Formation energy, bulk modulus and mean nearest-neighbour distance calculated for crystals that contain chlorine

Listed here are 9 crystals that contain chlorine together with their formation energy, bulk modulus and mean nearest-neighbour distance, which were obtained from SevenNet-0+D3(BJ) calculations in SevenNet 0.13.0. No calculation is involved in the mean atomic mass, which follows from the composition given by the formula.

```
crystal              formation energy (eV/atom)  bulk modulus (GPa)  mean atomic mass (u)  mean nearest-neighbour distance (Å)
LiAgAu2Cl8 (P-1)                          -0.71                  15                 66.03                               2.3727
Bi4S4ICl3 (Pm)                            -0.78                  23                 99.78                               2.7513
In2BrClO2 (Pmm2)                          -1.48                  27                 62.83                               2.3079
MgCd2Cl6 (P-31m)                          -1.51                  19                 51.31                               2.5534
CaMgCd2Cl8 (P2_1/m)                       -1.78                  20                 47.73                               2.6100
HfTiN2Cl2 (Pmm2)                          -1.82                  42                 54.21                               2.2022
CaZnCl4 (P2/m)                            -1.91                  21                 41.21                               2.5104
ZrHfCl8 (P2)                              -1.99                  11                 55.33                               2.3967
MgCl2 (CdI2 type)                         -2.05                  19                 31.74                               2.5034
```

Comparing the bulk modulus with the formation energy across the table reveals no systematic trend. Of all entries, ZrHfCl8 has the lowest bulk modulus at 11 GPa, whereas HfTiN2Cl2 reaches 42 GPa, the highest bulk modulus listed. Some of these crystals exist only on paper, and calculations of this kind cannot show whether all of them can be made.